### Calculated maximum atomic spin moment and lattice parameter a for crystals of the CsCl type

For 6 crystals of the CsCl type we calculated the maximum atomic spin moment and lattice parameter a with rev-vdW-DF2, using VASP, and the results are collected in the table below. The mean atomic mass listed in the table is taken from the formula rather than from the calculations.

| crystal | max. spin moment of an atom (μB) | mean atomic mass (u) | a (Å) |
|---|---|---|---|
| FePd | 3.03 | 81.1 | 3.0219 |
| HfCo | 0.44 | 118.7 | 3.1239 |
| FeCo | 2.72 | 57.4 | 2.8181 |
| FePt | 2.96 | 125.5 | 3.0348 |
| CoGe | 0.77 | 65.8 | 2.9205 |
| FeNi | 2.69 | 57.3 | 2.8252 |

On the whole, crystals with a larger lattice parameter a also tend to have a higher mean atomic mass, although the trend is not without exceptions. HfCo and FePt run against this tendency. Although the lattice parameter a of HfCo is larger, 3.1239 Å as against 3.0348 Å, its mean atomic mass (118.7 u) is lower than that of FePt (125.5 u).